We calculate the density and mean nearest-neighbour distance of 15 crystals of three elements with PBE in GPAW, and the following table reports the results.

| crystal | structure | density (g/cm³) | mean nearest-neighbour distance (Å) |
|---|---|---|---|
| K4CdAs2 | R-3m | 2.5 | 3.023 |
| LiTlAg2 | I4/mmm | 9.2 | 2.997 |
| TlGeI3 | P2_1/m | 5.2 | 2.970 |
| CaMg7Sn4 | P-43m | 3.5 | 2.967 |
| GaTlAu | Imma | 11.6 | 2.876 |
| LiCdP | half-Heusler | 4.4 | 2.651 |
| Hf2TeS3 | Ima2 | 6.3 | 2.611 |
| Al3CuIr | P3m1 | 7.1 | 2.496 |
| Mn6AuIr | P-6m2 | 12.3 | 2.439 |
| TiNiSi | Pnma | 5.6 | 2.402 |
| Ni4Si3Ge | R3 | 6.8 | 2.388 |
| RbAgO | I4/mmm | 4.5 | 2.342 |
| NaYF4 | R-3m | 3.6 | 2.271 |
| HfSnC2 | P-4m2 | 8.1 | 2.192 |
| MgZn2O3 | P3m1 | 4.6 | 1.994 |

Among these crystals, K4CdAs2 has the largest mean nearest-neighbour distance, 3.023 Å, and MgZn2O3 the smallest, 1.994 Å. We find no clear connection between the mean nearest-neighbour distance and the density of these crystals. A near match in mean nearest-neighbour distance between Mn6AuIr (2.439 Å) and TiNiSi (2.402 Å) does not carry over to the density, which is 12.3 g/cm³ for the one and 5.6 g/cm³ for the other.